The workflow computed minimum direct gap and electron affinity for 12 films that contain carbon. It used PBEsol as the method and SIESTA as the program. The results are collected in the following table. The calculations start from structures that had already been relaxed with PBE.

| crystal | crystal structure | film | minimum direct gap (eV) | electron affinity (eV) |
|---|---|---|---|---|
| Si2Ge2SnC(100) | Imm2 | 3.8 Å | 1.1 | 4.05 |
| Sc2CS(11-20) | P3m1 | 5.7 Å | 1.1 | 2.18 |
| Ca4TeCI2(010) | C2/m | 8.3 Å | 1.2 | 1.65 |
| SiC(10-10) | P6_3mc | 5.4 Å, H-capped | 3.1 | 2.03 |
| Ge3C(11-20) | P6_3mc | 3.7 Å | 0.3 | 3.96 |
| LiBC(11-20) | P6_3/mmc | 5.5 Å | 0.8 | 3.38 |
| Si5C(11-20) | P3m1 | 3.6 Å | 0.7 | 4.34 |
| Si6GeC(010) | Cm | 3.7 Å | 0.8 | 4.28 |
| Al4C3(10-11) | R-3m | 5.8 Å | 1.9 | 2.61 |
| Si2C(100) | Imm2 | 6.5 Å | 0.5 | 4.82 |
| Si2GeSnC2(010) | Cm | 7.0 Å | 0.4 | 4.49 |
| ZrSiC2(11-20) | R3m | 8.3 Å | 0.8 | 2.72 |

The largest electron affinity in the table is that of Si2C(100), 4.82 eV. The smallest is that of Ca4TeCI2(010), 1.65 eV. Sorting by minimum direct gap gives a rough picture of the electron affinity. Crystals with a larger minimum direct gap mostly have a smaller electron affinity.

Compare Si5C(11-20) with Ge3C(11-20). The minimum direct gap is 0.7 eV for Si5C(11-20) and 0.3 eV for Ge3C(11-20), so it is larger for Si5C(11-20). The electron affinity is 4.34 eV for Si5C(11-20) and 3.96 eV for Ge3C(11-20), which is larger for Si5C(11-20). The mean electron affinity is 4.20 eV for the 4 crystals that contain germanium and 2.97 eV for all others.